# Mean nearest-neighbour distance, maximum atomic spin moment and density across crystals that contain bismuth

For 6 crystals that contain bismuth I calculated the mean nearest-neighbour distance, maximum atomic spin moment and density with PBE, using VASP, and collected the results in the table below. Keep in mind that the mean atomic mass comes from the formula, not from the calculations. These numbers do not show which of the crystals can be made. Some of them have so far only been described on paper.

```
crystal    structure  mean nearest-neighbour distance (Å)  max. spin moment of an atom (μB)  mean atomic mass (u)  density (g/cm³)
VSi2BiS2        P4mm                                2.577                              1.02                    63            5.923
Cr2BiSbO6         R3                                2.087                              2.84                    53            6.865
La2TiBiO6     P4/mmm                                2.201                              0.23                    63            6.937
Cr2BiP         P-6m2                                2.549                              2.88                    86            7.784
MnFeBi2O6     P4/mmm                                2.090                              3.25                    62            8.910
Cr3Co3Bi2      P-6m2                                2.472                              0.89                    94           10.169
```

The mean nearest-neighbour distance ranges from 2.087 Å for Cr2BiSbO6 up to 2.577 Å for VSi2BiS2. Mean atomic mass and mean nearest-neighbour distance broadly move in the same direction in this set: a higher mean atomic mass tends to come with a larger mean nearest-neighbour distance. Compare Cr3Co3Bi2 with VSi2BiS2. Although Cr3Co3Bi2 has the higher mean atomic mass, 94 u against 63 u, its mean nearest-neighbour distance of 2.472 Å is smaller than that of VSi2BiS2, 2.577 Å.